Calculated density and volume per atom for crystals that contain germanium

The table lists density and volume per atom for 9 crystals that contain germanium. All values were calculated at the r2SCAN level with the unnamed code.

```json
[
  {"crystal": "Al2Pt9Ge (P4/mmm)", "density (g/cm³)": 17.528, "volume per atom (Å³)": 14.861},
  {"crystal": "Ta3WSi4Ge4 (Cm)", "density (g/cm³)": 10.419, "volume per atom (Å³)": 15.001},
  {"crystal": "ZrCo6Si3Ge3 (P-6m2)", "density (g/cm³)": 7.707, "volume per atom (Å³)": 12.380},
  {"crystal": "Ti3TaSi6Ge2 (C2)", "density (g/cm³)": 6.093, "volume per atom (Å³)": 14.497},
  {"crystal": "SiGe4Sn3 (Cm)", "density (g/cm³)": 5.219, "volume per atom (Å³)": 26.837},
  {"crystal": "Zn2GePbP4 (I-4)", "density (g/cm³)": 5.084, "volume per atom (Å³)": 21.822},
  {"crystal": "LiYGe (P6_3mc)", "density (g/cm³)": 4.657, "volume per atom (Å³)": 20.027},
  {"crystal": "Si7Ge3 (Cm)", "density (g/cm³)": 3.300, "volume per atom (Å³)": 20.858},
  {"crystal": "Si3Ge (Fmm2)", "density (g/cm³)": 2.976, "volume per atom (Å³)": 21.887}
]
```

SiGe4Sn3 has the largest volume per atom here (26.837 Å³). ZrCo6Si3Ge3 has the smallest (12.380 Å³). In this table, the volume per atom tends to drop as the density rises. An example against the trend: SiGe4Sn3 has a density of 5.219 g/cm³, Si7Ge3 one of 3.300 g/cm³. The volume per atom of SiGe4Sn3 is 26.837 Å³, which is larger than 20.858 Å³ for Si7Ge3. The atoms of SiGe4Sn3 take up more room than those of Si7Ge3. Even so, SiGe4Sn3 is denser. Its atoms weigh 84.34 u on average, while those of Si7Ge3 weigh 41.45 u. The heavier atoms fully account for the higher density.

Calculations of this kind do not show whether all of these crystals can be made. Some of them exist only on paper.